# Crystals of four elements, with calculated elastic constant C12, Young's modulus and elastic constant C11

CP2K was used to calculate the elastic constant C12, Young's modulus and elastic constant C11 of 9 crystals of four elements with revPBE+D3(BJ), and the results were entered in the table.

```
crystal     structure  C12 (GPa)  Young's modulus (GPa)  C11 (GPa)
CsLiBrCl       P4/nmm         21                   19.5      26.03
Cd3Hg2SeS4        R3m         48                   34.6      79.14
Zn2Cd3SeS4        R3m         47                   48.0      88.14
Zn2Hg2SeS3       P3m1         49                   48.6      79.90
Si3Ge2PbC2       P3m1         62                  123.8     135.34
Cd2HgTe2Se      I-4m2         31                   31.8      66.42
Si3Ge2SnC2       P3m1         66                  145.9     157.76
Cd2HgSe2S       I-4m2         37                   34.0      75.65
Mg2GeSnO6          R3        118                  221.4     310.48
```

A higher Young's modulus mostly went together with a higher elastic constant C11. Not every crystal followed this tendency. Zn2Hg2SeS3, with a Young's modulus of 48.6 GPa, had a higher Young's modulus than Zn2Cd3SeS4 (48.0 GPa), yet its elastic constant C11 of 79.90 GPa was lower than the 88.14 GPa of Zn2Cd3SeS4. Calculations of this kind did not show whether all of these crystals can be made, and some of them exist only on paper.